Worked example: the density of states near the Fermi level, band gap and maximum atomic spin moment of single layers

In this example we consider 10 single layers. For each of them the density of states near the Fermi level, band gap and maximum atomic spin moment were calculated at the r2SCAN+rVV10 level using VASP, and the results are collected in the following table. It should be mentioned that the crystal structures were taken from an earlier relaxation with rev-vdW-DF2.

| crystal | DOS within 0.2 eV of the Fermi level (states/eV per atom) | band gap (eV) | max. spin moment of an atom (μB) |
|---|---|---|---|
| FeBr2 | 0.8 | 0.000 | 3.58 |
| CoMoSe2S2 | 0.4 | 0.000 | 1.14 |
| MoSn2S6 | 0.2 | 0.000 | 1.42 |
| HfCrTe2S2 | 0.3 | 0.000 | 2.94 |
| FeI2 | 0.9 | 0.000 | 3.50 |
| FeTe | 0.5 | 0.000 | 2.59 |
| CrTe2 | 0.4 | 0.000 | 3.04 |
| MnOF | 0.2 | 0.000 | 3.79 |
| TaCrTe4 | 0.2 | 0.000 | 3.08 |
| MnFeP2S6 | 0.4 | 0.000 | 4.33 |

For the crystals listed, density of states near the Fermi level and maximum atomic spin moment appear to be unrelated. Of the crystals in the table, 4 contain iron. Their mean maximum atomic spin moment is 3.50 μB, whereas the remaining crystals have a mean of 2.57 μB. Among these crystals, the maximum atomic spin moment is largest for MnFeP2S6 and smallest for CoMoSe2S2, with values of 4.33 μB and 1.14 μB respectively.